### Results for crystals that contain germanium: formation energy, shear modulus, Debye temperature and Poisson's ratio

Each row of the table is one of 8 crystals that contain germanium, with its formation energy, shear modulus, Debye temperature and Poisson's ratio as obtained from MACE-MPA-0 calculations in MACE 0.3.16.

```
crystal      structure  formation energy (eV/atom)  shear modulus (GPa)  elastic Debye temperature (K)  Poisson's ratio
Fe2SiGe          P-6m2                      -0.231                   90                         516.99           0.2564
ZrNbSi2Ge2          C2                      -0.456                  102                         513.59           0.2414
Ni2SiGe         Pmc2_1                      -0.395                   67                         437.86           0.3034
Cu4SiGeS6           P1                      -0.389                   30                         339.00           0.3185
Ni3PtSi4Ge4     I4/mmm                      -0.282                   35                         302.47           0.3788
NiPt7Si5Ge3         Pm                      -0.585                   59                         297.44           0.3453
SrSi2Ge2         P-3m1                      -0.115                   14                         216.54           0.3608
Sr3GeTe           P3m1                      -0.835                   11                         166.48           0.3183
```

The Poisson's ratio ranges from 0.2414 for ZrNbSi2Ge2 to 0.3788 for Ni3PtSi4Ge4. Across most of the table, the crystals with a higher Poisson's ratio are the ones with a lower Debye temperature. One exception is Ni3PtSi4Ge4 compared with Sr3GeTe: its Poisson's ratio is higher, 0.3788 against 0.3183, but its Debye temperature of 302.47 K is higher than the 166.48 K of Sr3GeTe.